Calculated substitution energy and maximum atomic spin moment for iridium-doped crystals

Listed are 10 iridium-doped crystals with their substitution energy and maximum atomic spin moment, as calculated in the unnamed code with PBEsol.

| crystal | crystal structure | defect | substitution energy (eV) | max. spin moment of an atom (μB) |
|---|---|---|---|---|
| Si3N4 | P6_3/m | Ir-doped, cell of 42 atoms | 7.55 | 0.35 |
| CdS | zinc blende | Ir-doped, cell of 32 atoms | 3.51 | 1.31 |
| FeNi4Pd2Pt | P4mm | Ir-doped, cell of 32 atoms | 0.65 | 2.94 |
| Ni3Pt | Cu3Au type | Ir-doped, cell of 32 atoms | 0.42 | 0.67 |
| Co | hcp | Ir-doped, cell of 36 atoms | 0.19 | 1.70 |
| NbAlCo2 | Heusler | Ir-doped, cell of 32 atoms | -0.24 | 1.09 |
| TaCo2 | cubic Laves | Ir-doped, cell of 24 atoms | -0.24 | 0.36 |
| TaAlCo2 | Heusler | Ir-doped, cell of 32 atoms | -0.24 | 1.04 |
| TiCo3 | Cu3Au type | Ir-doped, cell of 32 atoms | -0.55 | 0.36 |
| TiAlCo2 | Heusler | Ir-doped, cell of 32 atoms | -0.62 | 0.65 |

The maximum atomic spin moment ranged from 0.35 μB for Ir-doped Si3N4 to 2.94 μB for Ir-doped FeNi4Pd2Pt. In this set, maximum atomic spin moment and substitution energy appeared unrelated. Only neutral defects were considered. Their energies assume exchange of atoms with the pure elements.